**A computational survey of volume per atom and density in crystals that contain lithium**

Using PET-OMat-S within UPET 0.3.1, we calculated the volume per atom and density of 10 crystals that contain lithium. The results are collected in the table. The mean atomic mass is fixed by the chemical formula and therefore does not depend on the calculations.

```
crystal        structure  mean atomic mass (u)  volume per atom (Å³)  density (g/cm³)
Cs2LiSbI6          Fm-3m                 115.6                 44.52            4.311
LiMgCd      half-Heusler                  47.9                 23.15            3.435
Li2Mg3Au           P-3m1                  47.3                 18.28            4.296
LiIn2Pt          Heusler                 107.9                 18.05            9.928
LiMgPdSn          P4/nmm                  64.1                 17.67            6.023
LiAu            I4_1/amd                 102.0                 16.49           10.265
Li9Ge4          P6_3/mmc                  27.2                 15.66            2.880
LiH2IO              Cmcm                  30.4                 15.60            3.234
LiAuSi2B2          P-3m1                  46.9                 13.45            5.794
Li4MnCo3O8          P2/m                  24.2                  8.55            4.705
```

The volume per atom ranges from 8.55 Å³ for Li4MnCo3O8 to 44.52 Å³ for Cs2LiSbI6. The volume per atom generally follows the mean atomic mass, being larger in crystals whose mean atomic mass is higher. One departure from the trend concerns LiAu and Li2Mg3Au: the mean atomic mass of LiAu is higher (102.0 u versus 47.3 u), yet its volume per atom (16.49 Å³) is smaller than that of Li2Mg3Au (18.28 Å³).